## Calculated minimum direct gap and refractive index for crystals that contain magnesium

The table below lists the minimum direct gap and refractive index of 18 crystals that contain magnesium, all calculated with PBEsol in the unnamed plane-wave code.

```
crystal       structure  minimum direct gap (eV)  long-wavelength refractive index
Mg2BeCd2Te5         R3m                     1.42                              2.68
Mg2GaAuS4         I-42m                     1.47                              2.52
Mg2TeS             P3m1                     1.54                              2.25
CaMg2ZnCd2S6         Cm                     2.07                              2.24
Mg3ZnSe4          P-43m                     2.08                              2.31
BaMgC4             Cmmm                     2.18                              1.91
Mg2CdSeS2        Cmc2_1                     2.28                              2.23
KMg2InS4          I-42m                     2.29                              2.16
MgZn3S4           P-43m                     2.29                              2.36
MgTe           wurtzite                     2.39                              2.37
MgSe           wurtzite                     2.52                              2.18
Mg2SeS            P-4m2                     2.71                              2.11
Ca2MgTe3             Cc                     2.77                              2.17
Ca2MgSe3             Cc                     2.93                              2.06
MgH2               Pa-3                     3.27                              2.20
Mg3ZnO4           Pm-3m                     3.37                              1.95
Mg3ZnSi2O8         R-3m                     3.66                              1.83
NaMgF3             Pnma                     6.86                              1.41
```

There is a general tendency for the minimum direct gap to be smaller where the refractive index is higher. Compared with BaMgC4, MgH2 has a higher refractive index (2.20 vs. 1.91) and still a larger minimum direct gap (3.27 eV vs. 2.18 eV), contrary to the trend. Calculations of this kind do not show whether all of these crystals can be made, and some of them exist only on paper.